Lattice parameter a and Fermi velocity computed for a set of crystals of space group F-43m

Computed values of the lattice parameter a and Fermi velocity are given for 7 crystals of space group F-43m. We used rSCAN within VASP 6.6.1.

```
crystal	a (Å)	mean Fermi velocity (×10⁵ m/s)
TiNiRuW	6.066	2.265
TiNiWMo	6.134	2.816
Li2GaRh	5.949	8.116
Li2GaIr	5.945	8.691
Li2GaPd	6.048	9.044
Li2GaPt	6.016	9.091
Li2GaAu	6.175	10.812
```

We find no clear trend between the Fermi velocity and the lattice parameter a. Li2GaAu has the largest lattice parameter a in the table, at 6.175 Å. Li2GaIr has the smallest, at 5.945 Å.